Crystals that contain arsenic: elastic constant C44 and elastic constant C33

The elastic constant C44 and elastic constant C33 given here for 11 crystals that contain arsenic were obtained by calculation, using PBEsol as implemented in the unnamed plane-wave code. The mean atomic mass needs no calculation. It is given by the formula of each crystal.

```json
[
  {"crystal": "Si3As3N (P6_3/m)", "C44 (GPa)": 35.45, "mean atomic mass (u)": 46, "C33 (GPa)": 115},
  {"crystal": "BeCdSi2As4 (I-4)", "C44 (GPa)": 54.68, "mean atomic mass (u)": 60, "C33 (GPa)": 113},
  {"crystal": "Al2InBiAs2 (P3m1)", "C44 (GPa)": 14.39, "mean atomic mass (u)": 88, "C33 (GPa)": 95},
  {"crystal": "GaAlAs2 (P4/mmm)", "C44 (GPa)": 8.57, "mean atomic mass (u)": 62, "C33 (GPa)": 159},
  {"crystal": "Al6GaBAs8 (P3m1)", "C44 (GPa)": 32.53, "mean atomic mass (u)": 53, "C33 (GPa)": 167},
  {"crystal": "GaIn5SbAs5 (P3m1)", "C44 (GPa)": 20.99, "mean atomic mass (u)": 95, "C33 (GPa)": 110},
  {"crystal": "Sc3GaAs4 (P3m1)", "C44 (GPa)": 15.80, "mean atomic mass (u)": 63, "C33 (GPa)": 104},
  {"crystal": "Zn2AsH (P4/mmm)", "C44 (GPa)": 29.91, "mean atomic mass (u)": 52, "C33 (GPa)": 140},
  {"crystal": "BaAgAs (P6_3/mmc)", "C44 (GPa)": 29.57, "mean atomic mass (u)": 107, "C33 (GPa)": 67},
  {"crystal": "Ga2AsP (I-42d)", "C44 (GPa)": 61.16, "mean atomic mass (u)": 61, "C33 (GPa)": 122},
  {"crystal": "Sr2Au2AsP (P-6m2)", "C44 (GPa)": 31.46, "mean atomic mass (u)": 113, "C33 (GPa)": 84}
]
```

Looking at the elastic constant C33 and the mean atomic mass side by side, one tends to fall as the other rises. Compare GaAlAs2 with Si3As3N. Although GaAlAs2 has the higher elastic constant C33 (159 GPa, against 115 GPa for Si3As3N), its mean atomic mass of 62 u is higher than the 46 u of Si3As3N. The highest elastic constant C33 in the table belongs to Al6GaBAs8, at 167 GPa. The lowest belongs to BaAgAs, at 67 GPa.